# Calculated maximum shift of a host atom, outward shift of the neighbours and density of states near the Fermi level for point defects in crystals that contain silver

The following maximum shift of a host atom, outward shift of the neighbours and density of states near the Fermi level of 9 point defects in crystals that contain silver were calculated with VASP at the PBEsol level.

```
crystal   crystal structure                                                                      defect  max. shift of a host atom (Å)  mean outward shift of neighbours (Å)  DOS within 0.4 eV of the Fermi level (states/eV per atom)
LaAg2           cubic Laves                                         Ag-on-La antisite, cell of 24 atoms                            0.3                                -0.044                                                      0.830
Al5Ag3                 Amm2                 Al-on-Ag antisite (next to 4 Ag and 8 Al), cell of 32 atoms                            0.0                                -0.004                                                      0.344
Al3CuAg                P3m1                                         Cu-on-Ag antisite, cell of 30 atoms                            0.1                                -0.063                                                      0.302
ZnAg3            Cu3Au type                                                Zn vacancy, cell of 31 atoms                            0.0                                -0.019                                                      0.288
AgAu2                  Immm                                                Ag vacancy, cell of 26 atoms                            0.1                                -0.041                                                      0.247
Ti2Ag                I4/mmm  Ti-on-Ag antisite, +2% biaxial strain in the (001) plane, cell of 27 atoms                            0.0                                -0.008                                                      0.892
Ta3Ag                 Pm-3n                                         Ta-on-Ag antisite, cell of 32 atoms                            0.0                                -0.016                                                      0.998
BaAg4Sb2               R-3m                                  Ag vacancy (7-fold site), cell of 27 atoms                            0.3                                -0.167                                                      0.209
YAg               CsCl type                                          Y-on-Ag antisite, cell of 32 atoms                            0.1                                 0.122                                                      0.976
```

Where the density of states near the Fermi level is higher, the outward shift of the neighbours is mostly larger too. Compare the Ag-on-La antisite in LaAg2 with the Zn vacancy in ZnAg3: the density of states near the Fermi level is 0.830 states/eV per atom against 0.288 states/eV per atom, while the outward shift of the neighbours is -0.044 Å against -0.019 Å, so the outward shift of the neighbours of the Ag-on-La antisite in LaAg2 is smaller despite its higher density of states near the Fermi level. The densities of states near the Fermi level span 0.209 states/eV per atom (the Ag vacancy in BaAg4Sb2) to 0.998 states/eV per atom (the Ta-on-Ag antisite in Ta3Ag).